# Calculated volume per atom and formation energy of crystals of space group C2/m

Here are 12 crystals of space group C2/m with their volume per atom and formation energy. Every value was computed with SevenNet-l3i5, and the runs were done in SevenNet.

| crystal | volume per atom (Å³) | formation energy (eV/atom) |
|---|---|---|
| InCuO | 17.1 | -0.49 |
| TaNbC2 | 11.3 | -0.58 |
| FeRu5Sn6 | 19.6 | -0.09 |
| Co2Ru | 12.1 | 0.07 |
| HfTiNb2C4 | 11.4 | -0.76 |
| HfCdO3 | 14.2 | -2.47 |
| Ba2BiSbO6 | 16.2 | -2.04 |
| CoPt2Rh | 14.5 | -0.02 |
| Ni3Sn4 | 18.2 | -0.24 |
| Ba2LaNbS6 | 27.6 | -1.70 |
| Sr2TiSnO6 | 13.0 | -2.68 |
| Li2C3 | 9.1 | 0.21 |

The volume per atom does not follow the formation energy in any obvious way here. For the 3 entries that contain carbon, the mean volume per atom comes to 10.6 Å³, while the remaining crystals average 16.9 Å³. Not every crystal here is known to be makeable. Calculations of this kind can't settle that, and some exist only on paper.